Films that contain titanium: calculated work function, density of states near the Fermi level and surface energy

Calculated values of work function, density of states near the Fermi level and surface energy are reported here for 18 films that contain titanium. They were obtained with Quantum ESPRESSO at the PBEsol level.

```json
[
  {"crystal": "TiTa2VC4(010)", "crystal structure": "C2/m", "film": "7.7 Å", "work function (eV)": 4.00, "DOS within 0.2 eV of the Fermi level (states/eV per atom)": 0.424, "surface energy (J/m²)": 3.675},
  {"crystal": "TiW2(100)", "crystal structure": "Fmmm", "film": "4.7 Å", "work function (eV)": 3.72, "DOS within 0.2 eV of the Fermi level (states/eV per atom)": 1.094, "surface energy (J/m²)": 3.341},
  {"crystal": "Hf2TiN3(10-10)", "crystal structure": "P-3m1", "film": "10.8 Å", "work function (eV)": 4.04, "DOS within 0.2 eV of the Fermi level (states/eV per atom)": 0.374, "surface energy (J/m²)": 2.943},
  {"crystal": "TiNbAlC(11-20)", "crystal structure": "P-6m2", "film": "7.6 Å", "work function (eV)": 3.51, "DOS within 0.2 eV of the Fermi level (states/eV per atom)": 0.589, "surface energy (J/m²)": 2.823},
  {"crystal": "TiTaMo2(010)", "crystal structure": "Imm2", "film": "4.4 Å", "work function (eV)": 4.50, "DOS within 0.2 eV of the Fermi level (states/eV per atom)": 1.362, "surface energy (J/m²)": 2.732},
  {"crystal": "Ti2InC(11-20)", "crystal structure": "P6_3/mmc", "film": "7.8 Å", "work function (eV)": 3.44, "DOS within 0.2 eV of the Fermi level (states/eV per atom)": 0.859, "surface energy (J/m²)": 2.466},
  {"crystal": "TiWSi2(100)", "crystal structure": "Imm2", "film": "7.7 Å", "work function (eV)": 4.00, "DOS within 0.2 eV of the Fermi level (states/eV per atom)": 0.550, "surface energy (J/m²)": 2.405},
  {"crystal": "TiNbCu2(110)", "crystal structure": "P4mm", "film": "8.8 Å", "work function (eV)": 4.44, "DOS within 0.2 eV of the Fermi level (states/eV per atom)": 0.940, "surface energy (J/m²)": 2.159},
  {"crystal": "TiTaSi2Ge2(110)", "crystal structure": "F222", "film": "6.3 Å", "work function (eV)": 4.65, "DOS within 0.2 eV of the Fermi level (states/eV per atom)": 0.524, "surface energy (J/m²)": 1.971},
  {"crystal": "TiH2(110)", "crystal structure": "fluorite", "film": "10.8 Å", "work function (eV)": 3.25, "DOS within 0.2 eV of the Fermi level (states/eV per atom)": 0.528, "surface energy (J/m²)": 1.913},
  {"crystal": "TiAl2CoNi2(010)", "crystal structure": "Amm2", "film": "6.2 Å", "work function (eV)": 4.71, "DOS within 0.2 eV of the Fermi level (states/eV per atom)": 0.666, "surface energy (J/m²)": 1.908},
  {"crystal": "TiPd3(111)", "crystal structure": "Cu3Au type", "film": "4.5 Å", "work function (eV)": 5.08, "DOS within 0.2 eV of the Fermi level (states/eV per atom)": 0.914, "surface energy (J/m²)": 1.879},
  {"crystal": "Ti3Nb3Bi2(10-10)", "crystal structure": "R32", "film": "10.8 Å", "work function (eV)": 3.72, "DOS within 0.2 eV of the Fermi level (states/eV per atom)": 1.011, "surface energy (J/m²)": 1.625},
  {"crystal": "TiZn2Pd(110)", "crystal structure": "P4/mmm", "film": "8.5 Å", "work function (eV)": 4.39, "DOS within 0.2 eV of the Fermi level (states/eV per atom)": 0.881, "surface energy (J/m²)": 1.616},
  {"crystal": "TiZn3(111)", "crystal structure": "Cu3Au type", "film": "13.4 Å", "work function (eV)": 3.99, "DOS within 0.2 eV of the Fermi level (states/eV per atom)": 0.769, "surface energy (J/m²)": 1.616},
  {"crystal": "TiNbSi2(010)", "crystal structure": "Cmmm", "film": "6.7 Å", "work function (eV)": 3.94, "DOS within 0.2 eV of the Fermi level (states/eV per atom)": 0.818, "surface energy (J/m²)": 1.508},
  {"crystal": "Zr2Ti2CrN5(010)", "crystal structure": "Immm", "film": "6.5 Å", "work function (eV)": 3.09, "DOS within 0.2 eV of the Fermi level (states/eV per atom)": 0.401, "surface energy (J/m²)": 1.442},
  {"crystal": "Ti2HgSn(110)", "crystal structure": "Pmmm", "film": "9.7 Å", "work function (eV)": 4.31, "DOS within 0.2 eV of the Fermi level (states/eV per atom)": 1.098, "surface energy (J/m²)": 1.246}
]
```

The work function and the density of states near the Fermi level do not appear to be correlated in any obvious way for these crystals. The mean work function is 3.65 eV for the 3 crystals that contain carbon and 4.12 eV for those that do not. TiTaMo2(010) (4.50 eV) and TiNbCu2(110) (4.44 eV) differ little in work function. Their densities of states near the Fermi level, 1.362 states/eV per atom and 0.940 states/eV per atom, are however clearly distinct.